This table collects the change in volume per atom and distance to the site's neighbours of 15 point defects in crystals that contain gallium. The values come from r2SCAN+D4 calculations carried out in the unnamed code.

| crystal | crystal structure | defect | change in volume (%) | mean distance to neighbours (Å) |
|---|---|---|---|---|
| Ga3InSb4 | Cm | Cd-doped, cell of 32 atoms | -0.5 | 2.7473 |
| Ga2Te5 | I4/m | 6.25% Zn | -0.8 | 2.6602 |
| Ga2CuAsSe2 | I-4m2 | Cl-doped, cell of 30 atoms | 1.4 | 2.6228 |
| AlGaCu2S4 | I-42m | Cl-doped, cell of 32 atoms | 2.0 | 2.5590 |
| GaS | R-3m | Cl-doped, +2.4% biaxial strain in the (0001) plane, cell of 64 atoms | -0.2 | 2.5504 |
| AgGaS2 | I-42d | 10% In | 1.3 | 2.4598 |
| Ga5InP6 | Cm | As-doped, cell of 24 atoms | 0.9 | 2.4592 |
| AlGaBAs3 | P3m1 | Zn-doped, cell of 54 atoms | -0.3 | 2.3754 |
| GaCuS2 | Pmn2_1 | As-doped, cell of 32 atoms | 0.9 | 2.3661 |
| GaSe | P-6m2 | Cu-doped, cell of 32 atoms | -1.9 | 2.3409 |
| InGaZnO4 | R3m | Se-doped, cell of 28 atoms | 0.7 | 2.2261 |
| AlGa3PN3 | Cm | 5.56% Zn | -0.5 | 2.1101 |
| AlGa3In2N6 | P3m1 | O-doped, cell of 36 atoms | 0.7 | 2.0480 |
| AlGaAsN | Pmm2 | 12.5% C | 0.5 | 2.0084 |
| Ga6PN5 | Cm | 20% C | 1.0 | 1.9644 |

Cd-doped Ga3InSb4 shows the largest distance to the site's neighbours of the set, 2.7473 Å, and Ga6PN5 with 20% C the smallest, 1.9644 Å. Knowing the distance to the site's neighbours of a crystal in this table says little about its change in volume per atom. For the 4 entries that contain nitrogen, the mean distance to the site's neighbours comes to 2.0327 Å. For the rest it is 2.4879 Å.